### Computed values of minimum direct gap and ionisation energy for sheets that contain hafnium

This table holds calculated minimum direct gap and ionisation energy for 11 sheets that contain hafnium. I ran the calculations in CP2K at the optB88-vdW level.

| crystal | form | minimum direct gap (eV) | ionisation energy (eV) |
|---|---|---|---|
| Zr2HfTiSe8 | single layer | 0.189 | 5.662 |
| HfSe2 | 4 layers | 1.471 | 5.841 |
| Hf3Se5S | 2 layers | 1.427 | 5.991 |
| ZrHfSe2S2 | single layer | 0.780 | 6.060 |
| HfSeS | 2 layers | 0.832 | 6.099 |
| HfTiS4 | single layer | 0.498 | 6.453 |
| ZrHfS4 | single layer | 1.203 | 6.713 |
| HfS2 | 2 layers | 2.053 | 6.720 |
| ZrHf2S6 | 2 layers | 1.645 | 6.776 |
| Hf2SnS6 | single layer | 1.575 | 6.960 |
| HfO2 | single layer | 5.322 | 8.293 |

The minimum direct gap tends to grow with the ionisation energy, with some exceptions. I note HfTiS4 and HfSe2 as one departure from the rule. The ionisation energy of HfTiS4 (6.453 eV) is higher than that of HfSe2 (5.841 eV), and still its minimum direct gap, 0.498 eV, is smaller than 1.471 eV.

Compared with Hf3Se5S, HfSeS is also out of line. Its ionisation energy is higher (6.099 eV against 5.991 eV), whereas its minimum direct gap is smaller (0.832 eV against 1.427 eV). Of the crystals listed, HfO2 has the highest ionisation energy (8.293 eV) and Zr2HfTiSe8 the lowest ionisation energy (5.662 eV). A mean ionisation energy of 5.931 eV is found for the 5 crystals that contain selenium, against 6.986 eV for the remaining ones.